**Calculated distance to the site's neighbours and change in volume per atom for point defects in crystals that contain indium**

This table holds calculated values of the distance to the site's neighbours and change in volume per atom for 12 point defects in crystals that contain indium. The calculations were done in UPET at the PET-OMat-S level.

| crystal | crystal structure | defect | mean distance to neighbours (Å) | change in volume (%) |
|---|---|---|---|---|
| ScIn5N6 | R3 | S-doped, cell of 24 atoms | 2.55 | 4.5 |
| YAl2InN4 | P-42m | 25% C | 2.14 | 2.7 |
| AlGaIn3P5 | R3m | 16.7% Pb | 2.75 | 2.3 |
| InP | zinc blende | Lu-doped, cell of 32 atoms | 2.65 | 0.8 |
| In2AsN | R3m | 12.5% Cd, −2% biaxial strain in the (0001) plane | 2.36 | 0.6 |
| ScInCu2O4 | P2/m | Pd-doped, cell of 32 atoms | 2.02 | 0.4 |
| Sc2AlIn3N6 | Pm | Si-doped, cell of 24 atoms | 2.18 | 0.3 |
| Al2InN3 | Cm | Ge-doped, cell of 36 atoms | 1.92 | 0.2 |
| In7SbAs6 | R3m | 14.3% Hg | 2.69 | -0.2 |
| Ga3InO6 | Cm | 8.33% Si | 1.67 | -0.8 |
| InSb | zinc blende | 25% Hg | 2.84 | -1.2 |
| In3BAs4 | Pm | 8.33% Fe | 2.48 | -2.5 |

S-doped ScIn5N6 has the largest change in volume per atom of the table, 4.5 %. At the other end is In3BAs4 with 8.33% Fe, with -2.5 %. For this set of crystals, the distance to the site's neighbours and the change in volume per atom vary without any clear link between them. For the 5 crystals that contain nitrogen, the mean change in volume per atom comes to 1.7 %. The remaining crystals average -0.2 %.